## Change in volume per atom and substitution energy in a set of point defects in crystals that contain oxygen

GPAW 26.7.0 was used with PBEsol for all entries. The table holds change in volume per atom and substitution energy. It covers 18 point defects in crystals that contain oxygen.

| crystal | crystal structure | defect | change in volume (%) | substitution energy (eV) |
|---|---|---|---|---|
| HfSiO4 | I4_1/amd | Ag-doped, cell of 36 atoms | 0.947 | 14.174 |
| TaBO4 | I4_1/amd | Cd-doped, cell of 36 atoms | 4.369 | 9.170 |
| HfO2 | P4_2/mnm | N-doped, cell of 24 atoms | 0.803 | 5.417 |
| LaP3O9 | C222_1 | N-doped, cell of 26 atoms | 1.239 | 5.260 |
| ZrHfGe2O8 | I-4 | N-doped, cell of 24 atoms | 0.837 | 4.810 |
| SnSiO4 | Cmmm | N-doped, cell of 24 atoms | 0.998 | 4.403 |
| K2NiO2 | I4/mmm | P-doped, −1% biaxial strain in the (001) plane, cell of 25 atoms | 2.978 | 4.329 |
| Na14Mn2O9 | P-3 | H-doped, cell of 25 atoms | 4.363 | 4.233 |
| GeSn3O8 | Immm | H-doped, cell of 24 atoms | 2.342 | 4.143 |
| HfGeO4 | Pmn2_1 | V-doped, cell of 24 atoms | -3.012 | 3.584 |
| ZrO2 | Ccce | Nb-doped, +2% biaxial strain in the (110) plane, cell of 24 atoms | -0.404 | 3.396 |
| KLaTi2O6 | P4/mmm | Cl-doped, cell of 40 atoms | 3.318 | 3.078 |
| GeSnO4 | P-42_1m | Bi-doped, cell of 24 atoms | 3.414 | 3.060 |
| MgZnO2 | P3m1 | Fe-doped, cell of 36 atoms | 0.349 | 1.639 |
| SiGeO4 | Cmmm | V-doped, cell of 24 atoms | 2.776 | 1.199 |
| HfSnO4 | Cmmm | F-doped, cell of 24 atoms | 2.099 | 0.571 |
| La2O3 | P-3m1 | Y-doped, cell of 30 atoms | -1.477 | -0.224 |
| Zn2Co3O8 | P6_3mc | Mg-doped, cell of 26 atoms | 0.415 | -2.337 |

Ag-doped HfSiO4 has the highest substitution energy in the table, at 14.174 eV. Mg-doped Zn2Co3O8 has the lowest, at -2.337 eV. Sort the crystals by change in volume per atom. The substitution energy then shows no clear order. The mean substitution energy is 6.592 eV for the 3 crystals that contain silicon. It is 3.342 eV for the remaining ones.